### Computed transverse speed of sound and Young's modulus of crystals of three elements

We calculate the transverse speed of sound and Young's modulus of 9 crystals of three elements with SevenNet-l3i5, using SevenNet, and collect the results below.

```
crystal            transverse speed of sound (km/s)  Young's modulus (GPa)
Y2InCu (P4/mmm)                                 1.9                  59.78
AgAu2Pd (P-6m2)                                 1.4                  81.54
GeSn2N4 (P2_1/m)                                2.7                 109.07
Fe3Ni3Pt2 (P-4m2)                               2.0                 139.08
Ca2Ge3O8 (C2/m)                                 3.5                 146.48
Mn2Ni5Pt (P4/mmm)                               2.6                 179.82
TaMoN (P3m1)                                    2.4                 195.35
HfSi4C5 (I-4)                                   4.2                 235.89
TaVN2 (P-6m2)                                   2.9                 254.79
```

At 4.2 km/s, the transverse speed of sound of HfSi4C5 is the highest in the set. AgAu2Pd has the lowest, 1.4 km/s. Crystals with a higher Young's modulus mostly have a higher transverse speed of sound as well. Compare TaMoN and GeSn2N4. The Young's modulus of TaMoN is higher, 195.35 GPa against 109.07 GPa, yet its transverse speed of sound of 2.4 km/s is lower than the 2.7 km/s of GeSn2N4.